# Table of outward shift of the neighbours and defect formation energy for point defects in crystals that contain scandium

For each of 10 point defects in crystals that contain scandium, the table gives outward shift of the neighbours and defect formation energy. The values come from calculations with MACE-MPA-0, carried out in MACE.

```json
[
  {"crystal": "Y3Sc4InN8", "crystal structure": "Pm", "defect": "Y-on-Sc antisite (site 3 of 4), cell of 32 atoms", "mean outward shift of neighbours (Å)": 0.07, "defect formation energy (eV)": 0.48},
  {"crystal": "Sc2Te2Se", "crystal structure": "P-6m2", "defect": "Sc vacancy (3-fold site), cell of 34 atoms", "mean outward shift of neighbours (Å)": -0.20, "defect formation energy (eV)": 2.37},
  {"crystal": "ScRh", "crystal structure": "CsCl type", "defect": "Rh-on-Sc antisite, cell of 32 atoms", "mean outward shift of neighbours (Å)": 0.04, "defect formation energy (eV)": 0.04},
  {"crystal": "ScGaS3", "crystal structure": "–", "defect": "Sc vacancy, sheet, cell of 34 atoms", "mean outward shift of neighbours (Å)": 0.14, "defect formation energy (eV)": 8.52},
  {"crystal": "ThSc3As4", "crystal structure": "Pm-3m", "defect": "Th vacancy, cell of 31 atoms", "mean outward shift of neighbours (Å)": -0.11, "defect formation energy (eV)": 3.55},
  {"crystal": "ScHfTaO6", "crystal structure": "P4_2nm", "defect": "Sc vacancy, cell of 35 atoms", "mean outward shift of neighbours (Å)": 0.15, "defect formation energy (eV)": 12.83},
  {"crystal": "Sc2AsPO8", "crystal structure": "I-4m2", "defect": "O vacancy (next to 1 P), cell of 47 atoms", "mean outward shift of neighbours (Å)": -0.06, "defect formation energy (eV)": 4.52},
  {"crystal": "ScAlIn2O6", "crystal structure": "R3", "defect": "In-on-Al antisite, cell of 40 atoms", "mean outward shift of neighbours (Å)": 0.17, "defect formation energy (eV)": 3.94},
  {"crystal": "ScInSi2O7", "crystal structure": "C2", "defect": "Si vacancy, cell of 32 atoms", "mean outward shift of neighbours (Å)": 0.33, "defect formation energy (eV)": 14.09},
  {"crystal": "Sc3AlGa2N6", "crystal structure": "Cm", "defect": "Ga vacancy (site 1 of 2), cell of 35 atoms", "mean outward shift of neighbours (Å)": 0.28, "defect formation energy (eV)": 4.76}
]
```

Where the outward shift of the neighbours is larger, the defect formation energy is mostly higher as well. The tendency does not hold in every case. Compare the Y-on-Sc antisite in Y3Sc4InN8 and the Th vacancy in ThSc3As4: the former has the larger outward shift of the neighbours (0.07 Å against -0.11 Å), but its defect formation energy is lower (0.48 eV against 3.55 eV). Of all entries, the Si vacancy in ScInSi2O7 has the largest outward shift of the neighbours, 0.33 Å, and the Sc vacancy in Sc2Te2Se the smallest outward shift of the neighbours, -0.20 Å.

The energies listed are for neutral defects, with the pure elements as the reservoir for exchanged atoms.